### Calculated transverse speed of sound, elastic constant C12 and Young's modulus of crystals of space group P4/mmm

This table contains calculated transverse speed of sound, elastic constant C12 and Young's modulus for 6 crystals of space group P4/mmm. Method: r2SCAN. Program: unnamed code.

\begin{tabular}{lrrr}
\hline
crystal & transverse speed of sound (km/s) & C12 (GPa) & Young's modulus (GPa) \\
\hline
ZrHfAsC & 3.5 & 132 & 270 \\
W2SiC & 2.6 & 277 & 239 \\
Ti2TaAl5 & 4.0 & 114 & 213 \\
Li5TiAs2N & 4.0 & 39 & 125 \\
Li5HfAs2N & 3.3 & 33 & 122 \\
Li5ZrAs2N & 3.7 & 31 & 115 \\
\hline
\end{tabular}

The Young's modulus is highest for ZrHfAsC (270 GPa) and lowest for Li5ZrAs2N (115 GPa). Where the elastic constant C12 is higher, the Young's modulus is mostly higher as well. Against the trend, W2SiC, although its elastic constant C12 (277 GPa) is higher than that of ZrHfAsC (132 GPa), has a Young's modulus of 239 GPa, which is lower than the 270 GPa of ZrHfAsC. Down the group, the Young's modulus neither rises nor falls throughout: Li5TiAs2N 125 GPa, Li5ZrAs2N 115 GPa, Li5HfAs2N 122 GPa. For the 3 entries that contain nitrogen, the mean Young's modulus is 121 GPa, compared with 241 GPa for all other entries.